The following table contains calculated linear thermal expansion coefficient at 300 K, density, Fermi velocity and entropy at 298 K for 8 crystals that contain zinc. All calculations used PBEsol and were run in VASP 6.6.1.

```
crystal     structure  linear thermal expansion at 300 K (×10⁻⁶/K)  density (g/cm³)  mean Fermi velocity (×10⁵ m/s)  entropy at 298 K (J/(K·mol of atoms))
ZrZn        CsCl type                                         9.36              7.3                            3.33                                     36
LuZn        CsCl type                                        11.84              9.9                            4.05                                     44
VZn3       Cu3Au type                                        12.43              7.7                            3.74                                     31
ZnNiAu2        P4/mmm                                        14.38             15.0                            5.25                                     40
MgZnSn   half-Heusler                                        19.32              5.4                            9.06                                     37
Zn2AgAu       Heusler                                        20.51             11.9                           14.31                                     44
MgZnCu2       Heusler                                        21.40              6.7                           12.26                                     35
LiZn            Fd-3m                                        27.28              4.3                           10.15                                     29
```

In most cases, a crystal whose entropy at 298 K is higher also has a density that is higher. MgZnSn and VZn3 depart from this trend: MgZnSn has the higher entropy at 298 K (37 J/(K·mol of atoms) against 31 J/(K·mol of atoms)), yet its density is lower (5.4 g/cm³ against 7.7 g/cm³).